## A table of distance to the site's neighbours and substitution energy for point defects in crystals that contain magnesium

The table below lists the distance to the site's neighbours and substitution energy of 14 point defects in crystals that contain magnesium, all calculated with PET-OMat-S in UPET.

| crystal | crystal structure | defect | mean distance to neighbours (Å) | substitution energy (eV) |
|---|---|---|---|---|
| MgC2 | I4/mmm | N-doped, cell of 24 atoms | 1.19 | −1.29 |
| MgZnO2 | P-4m2 | Al-doped, cell of 32 atoms | 1.82 | −0.21 |
| Mg3Zn2CdO6 | P31m | Cu-doped, cell of 36 atoms | 1.99 | 2.56 |
| Mg2SiO4 | P-3m1 | Sb-doped, cell of 42 atoms | 2.01 | 6.32 |
| Mg2SiGeO6 | R3 | In-doped, cell of 40 atoms | 2.14 | 5.37 |
| Mg2SiSnO6 | R3 | B-doped, cell of 40 atoms | 2.21 | 3.45 |
| MgSiP2 | I-42d | S-doped, cell of 40 atoms | 2.31 | −0.29 |
| MgCdSeS | P3m1 | Li-doped, cell of 36 atoms | 2.52 | −0.59 |
| MgHgS2 | R3m | As-doped, cell of 28 atoms | 2.58 | 2.48 |
| MgCu2 | cubic Laves | Pt-doped, cell of 24 atoms | 2.58 | −1.18 |
| MgTiNi2Sb2 | I-42d | Cu-doped, cell of 24 atoms | 2.64 | 0.99 |
| LaMg2Al3 | P6/mmm | Au-doped, cell of 36 atoms | 2.77 | −1.36 |
| BaMg2Ge2 | I4/mmm | Li-doped, cell of 25 atoms | 2.79 | −0.15 |
| LaMg3 | Fm-3m | Ca-doped, cell of 32 atoms | 3.19 | 0.36 |

- There is no obvious link between distance to the site's neighbours and substitution energy among these crystals.
- Despite nearly matching distance to the site's neighbours (1.99 Å for Cu-doped Mg3Zn2CdO6, 2.01 Å for Sb-doped Mg2SiO4), the two differ clearly in substitution energy, with 2.56 eV and 6.32 eV.
- At the top end of the substitution energy range sits Sb-doped Mg2SiO4 with 6.32 eV, and at the bottom end sits Au-doped LaMg2Al3 with −1.36 eV.
- Of the crystals listed, 5 contain oxygen. Their mean substitution energy is 3.50 eV, while the others have a mean of −0.11 eV.

Defects are treated as neutral, with energies taken relative to the pure elements as the source and sink of atoms.